Calculated here with PBEsol in GPAW 26.7.0: minimum direct gap and mean nearest-neighbour distance of 15 films with (010) faces, one row per crystal.

```
crystal	crystal structure	film	minimum direct gap (eV)	mean nearest-neighbour distance (Å)
InTe(010)	C2/m	6.7 Å	0.31	2.7614
AlIn2Sb2P(010)	Imm2	8.8 Å	0.38	2.6118
Ge4SnTe5(010)	Cm	6.3 Å	0.40	2.7032
In3SbAsP(010)	Imm2	8.7 Å	0.65	2.6117
GaCuSeS(010)	Cc	11.5 Å	1.07	2.2902
CsInTe3(010)	P2_1/c	19.9 Å	1.16	2.9899
Al2In3SbAs4(010)	Cm	8.5 Å	1.17	2.5390
GaIn3Sb2As2(010)	Cm	4.4 Å	1.50	2.5657
AlInP2(010)	Cm	8.0 Å	1.79	2.3866
Zn2CdHgS4(010)	Cm	7.9 Å	1.80	2.3283
HfO2(010)	P2_1/c	10.3 Å	1.88	2.0312
Al2O3(010)	Pbcn	9.6 Å	2.57	1.8461
TiO2(010)	P2_1/c	4.9 Å	2.89	1.8070
SiGeO4(010)	Pmn2_1	8.7 Å	3.13	1.7982
Y2Si2O7(010)	P2_1/c	16.2 Å	4.25	1.7449
```

Crystals with a larger minimum direct gap tend to have a smaller mean nearest-neighbour distance, though not in every case. Compared with AlIn2Sb2P(010), CsInTe3(010) has a larger minimum direct gap, 1.16 eV against 0.38 eV, and nevertheless a larger mean nearest-neighbour distance, 2.9899 Å against 2.6118 Å. Also off the trend are GaIn3Sb2As2(010) and GaCuSeS(010). The minimum direct gap of GaIn3Sb2As2(010) is larger (1.50 eV against 1.07 eV), while its mean nearest-neighbour distance is larger than that of GaCuSeS(010) (2.5657 Å against 2.2902 Å). Y2Si2O7(010) has the largest minimum direct gap of the set, 4.25 eV, while the smallest minimum direct gap is that of InTe(010), 0.31 eV.